Calculated mean nearest-neighbour distance and formation energy of crystals of two elements

The table lists the mean nearest-neighbour distance and formation energy of 17 crystals of two elements. We calculate all values with LDA in VASP 6.6.1.

| crystal | mean nearest-neighbour distance (Å) | formation energy (eV/atom) |
|---|---|---|
| W6C5 (C2/m) | 2.1329 | 0.06 |
| InNi (P6/mmm) | 2.5794 | −0.25 |
| CoW (R-3m) | 2.6014 | 0.25 |
| GaTe (P6_3/mmc) | 2.5227 | −0.29 |
| In2S3 (Imm2) | 2.4219 | −0.61 |
| SrIn2 (P6_3/mmc) | 3.0462 | −0.57 |
| PtSe2 (P6_3/mmc) | 2.5397 | −0.02 |
| Ir2W (Cmcm) | 2.6838 | −0.31 |
| MnS2 (Pa-3) | 2.2460 | −0.72 |
| GaPd2 (P-62m) | 2.5560 | −0.61 |
| NaAs3 (R-3m) | 2.4242 | 0.39 |
| SiGe9 (Imm2) | 2.4260 | 0.00 |
| Nb2S5 (Pmmn) | 2.2593 | −0.73 |
| Ce3Al (Cu3Au type) | 3.1922 | −0.09 |
| PdPt (Fd-3m) | 2.7364 | −0.03 |
| Nb5Mo3 (R32) | 2.6192 | 0.12 |
| NbMo (CsCl type) | 2.7515 | −0.14 |

With 3.1922 Å, Ce3Al reaches the largest mean nearest-neighbour distance of the set. W6C5 marks the other end with 2.1329 Å. The mean nearest-neighbour distance and the formation energy show no clear relation in this table.